Calculated with r2SCAN in the unnamed code: c-axis product of resistivity and mean free path, density of states near the Fermi level and c-axis Drude plasma energy of 9 crystals that contain niobium. Structures come from an earlier relaxation with PBEsol. Unlike the other columns, the mean atomic mass needs no calculation. The formula fixes it.

| crystal | c-axis product of resistivity and mean free path (×10⁻¹⁶ Ω m²) | DOS within 0.2 eV of the Fermi level (states/eV per atom) | mean atomic mass (u) | c-axis Drude plasma energy (eV) |
|---|---|---|---|---|
| NbCu (I4_1/amd) | 5.13 | 1.0 | 78.23 | 6.336 |
| NbAl (I4_1/amd) | 8.24 | 0.5 | 59.94 | 5.670 |
| TaNbRu2 (P4/mmm) | 7.69 | 0.8 | 119.00 | 5.560 |
| NbAlPC (P3m1) | 10.51 | 0.3 | 40.72 | 5.317 |
| Nb2VCN2 (I4mm) | 9.36 | 0.7 | 46.13 | 5.034 |
| Ta2NbRu3 (P4/mmm) | 11.23 | 0.7 | 126.34 | 4.189 |
| NbSiC2 (P-4m2) | 12.82 | 0.6 | 36.25 | 3.903 |
| Ti2NbRu3 (P4/mmm) | 26.21 | 0.5 | 81.97 | 2.804 |
| NbAlCN (P3m1) | 18.59 | 0.6 | 36.48 | 2.512 |

Crystals with a higher c-axis Drude plasma energy mostly have a smaller c-axis product of resistivity and mean free path. Against the trend, NbAl has a higher c-axis Drude plasma energy than TaNbRu2, 5.670 eV against 5.560 eV, and a c-axis product of resistivity and mean free path that is larger, 8.24 ×10⁻¹⁶ Ω m² against 7.69 ×10⁻¹⁶ Ω m². Ti2NbRu3 has the largest c-axis product of resistivity and mean free path in the table, 26.21 ×10⁻¹⁶ Ω m². NbCu has the smallest, 5.13 ×10⁻¹⁶ Ω m².